**Mean nearest-neighbour distance, band gap and electron affinity of films with (010) faces that contain phosphorus**

Calculations with PBEsol in the unnamed code gave the mean nearest-neighbour distance, band gap and electron affinity of the 12 films with (010) faces that contain phosphorus listed here.

```
crystal,crystal structure,film,mean nearest-neighbour distance (Å),band gap (eV),electron affinity (eV)
Si6P2N4O3(010),–,"8 Å, P at the surface",1.7067,1.40,4.010
AlBP2(010),Cm,6.6 Å,2.0015,0.85,4.403
Ga2In2BiP3(010),Cm,8.2 Å,2.4435,0.94,3.844
Al3SbAsP(010),Cm,8.2 Å,2.4129,0.99,4.348
GaIn3P4(010),Cm,4.1 Å,2.3952,1.74,3.702
AlGa3As2P2(010),Cm,3.9 Å,2.3241,1.71,3.792
SrCaZn4P4(010),C2/m,4.0 Å,2.4446,1.61,2.753
Ga4SbAsP2(010),Cm,8.0 Å,2.3867,0.91,4.118
RuPSe(010),P2_1/c,5.9 Å,2.2988,0.23,4.720
AlIn4Sb2P3(010),Cm,4.3 Å,2.4886,1.47,3.805
GaAlP2(010),Pmc2_1,6.7 Å,2.3079,1.68,3.847
AlIn2SbP2(010),Imm2,10.6 Å,2.5174,0.34,4.307
```

The largest electron affinity was found for RuPSe(010), at 4.720 eV. The smallest electron affinity belonged to SrCaZn4P4(010), at 2.753 eV. A larger electron affinity generally went together with a smaller band gap.

One exception was Si6P2N4O3(010): its electron affinity was larger than that of Ga2In2BiP3(010) (4.010 eV against 3.844 eV), yet its band gap was larger (1.40 eV against 0.94 eV). Ga2In2BiP3(010) and AlGa3As2P2(010) had nearly the same electron affinity (3.844 eV and 3.792 eV), but their band gap differed clearly (0.94 eV against 1.71 eV).